Computed mean nearest-neighbour distance, density and formation energy for crystals of space group P-6m2 that contain tin

Below are calculated values for 8 crystals of space group P-6m2 that contain tin. The table gives the mean nearest-neighbour distance, density and formation energy, computed with LDA in VASP 6.6.1. Unlike the other columns, the mean atomic mass was not calculated. It is taken from the formula.

```
crystal    mean nearest-neighbour distance (Å)  density (g/cm³)  formation energy (eV/atom)  mean atomic mass (u)
Au3Sn                                   2.8815            15.99                      0.0858                   177
AgAu2Sn                                 2.7332            12.52                      0.0055                   155
AlAu2Sn                                 2.6943            11.27                     -0.2814                   135
Ag3Sn                                   2.8486            10.12                      0.0978                   111
Cu3Sn                                   2.4971             8.80                      0.3233                    77
ReSnSe2S2                               2.5534             7.14                     -0.1489                    88
SnPbP2                                  2.6980             6.16                      0.1368                    97
Al2CdSnO6                               1.9822             5.31                     -1.9489                    38
```

- At the top of the range in mean nearest-neighbour distance is Au3Sn, with 2.8815 Å. At the bottom is Al2CdSnO6, with 1.9822 Å.
- In general, a higher mean atomic mass goes with a larger mean nearest-neighbour distance.
- An exception to the trend: AgAu2Sn has a higher mean atomic mass than Ag3Sn (155 u against 111 u), but a smaller mean nearest-neighbour distance (2.7332 Å against 2.8486 Å).
- The series Cu3Sn 2.4971 Å, Ag3Sn 2.8486 Å, Au3Sn 2.8815 Å replaces one element by the next one down its group. The mean nearest-neighbour distance increases at every step.